Calculations with r2SCAN+rVV10 in VASP gave the minimum direct gaps of 13 crystals of space group P4/mmm that contain oxygen, which are listed in the table. Before these calculations, all structures were relaxed with PBE. The mean atomic mass was worked out from the formula and was not part of the computed results.

```
crystal,minimum direct gap (eV),mean atomic mass (u)
Ba3ZrHf2O9,4.0,66.9
SrZr2SnO6,3.2,48.5
Ca2TiSnO6,2.8,34.3
Sr2TiSnO6,2.7,43.8
LiLaTi2O6,2.7,33.8
NaLaTi2O6,2.6,35.4
YScAl2O6,2.4,28.4
Ca2ZrTiO6,2.4,31.5
Ba3ZrSn2O9,2.2,59.0
Sr2NbAlO6,1.4,39.1
MoTeO6,1.3,39.9
Ba2TiPbO6,1.2,62.6
WMoO6,0.5,47.0
```

At the two ends of the range of minimum direct gap stood Ba3ZrHf2O9 with 4.0 eV and WMoO6 with 0.5 eV. The table showed no evident trend linking the minimum direct gap to the mean atomic mass. Of the crystals in the table, 4 contain zirconium. Their mean minimum direct gap was 3.0 eV, against 2.0 eV for the others.

Whether every crystal in this data set can be made was not shown by these calculations. Some are known only on paper.